### A computational survey of ionisation energy and mean nearest-neighbour distance in films that contain zirconium

For 9 films that contain zirconium, the ionisation energy and mean nearest-neighbour distance were determined by calculation. The method was PBEsol and the code was Quantum ESPRESSO.

```
crystal            crystal structure   film  ionisation energy (eV)  mean nearest-neighbour distance (Å)
CaZrNi2Sb2(11-20)                R3m  4.3 Å                     3.6                                2.482
ZrS2(010)                     P2_1/c  6.3 Å                     4.4                                2.415
ZrTiS4(010)                   P2_1/m  5.5 Å                     6.1                                2.332
ZrO2(001)                   I4_1/amd  5.3 Å                     5.9                                2.064
ZrHfO4(110)                   I4_1/a  5.4 Å                     5.3                                2.056
ZrTiPb2O6(010)                  Amm2  4.0 Å                     5.0                                1.979
ZrTiO4(001)                     C2/m  6.5 Å                     8.4                                1.883
ZrGeO4(001)                   I4_1/a  5.3 Å                     7.4                                1.832
ZrSiO4(100)                    I-4m2  3.7 Å                     7.4                                1.764
```

A higher ionisation energy is, for the most part, accompanied by a smaller mean nearest-neighbour distance. ZrTiS4(010) and ZrTiPb2O6(010) run counter to this tendency. The ionisation energy of ZrTiS4(010) (6.1 eV) exceeds that of ZrTiPb2O6(010) (5.0 eV), whereas the mean nearest-neighbour distance of ZrTiS4(010) (2.332 Å) is larger than that of ZrTiPb2O6(010) (1.979 Å).